**Calculated formation energy and mean nearest-neighbour distance for crystals that contain niobium**

Below are 7 crystals that contain niobium with their formation energy and mean nearest-neighbour distance. All values were calculated in CP2K 2026.2 at the optB88-vdW level.

```
crystal             formation energy (eV/atom)  mean nearest-neighbour distance (Å)
NbMo (CsCl type)                       -0.1301                               2.8032
Ta3Nb2Si2C3 (Imm2)                     -0.1643                               2.2903
NbRe3Se3S5 (P3m1)                      -0.5108                               2.4758
Hf2NbMoC4 (R3m)                        -0.7564                               2.2510
NbS (WC type)                          -1.0840                               2.5473
Zr3NbWMoN6 (Cm)                        -1.1746                               2.2158
Ta2NbN3 (P-6)                          -1.4494                               2.0840
```

Of all entries, NbMo shows the highest formation energy (-0.1301 eV/atom) and Ta2NbN3 the lowest (-1.4494 eV/atom). There is a general tendency here for a larger mean nearest-neighbour distance to go with a higher formation energy. The trend fails for NbS and Ta3Nb2Si2C3. Although the mean nearest-neighbour distance of NbS is larger (2.5473 Å, against 2.2903 Å), its formation energy is lower, at -1.0840 eV/atom against -0.1643 eV/atom.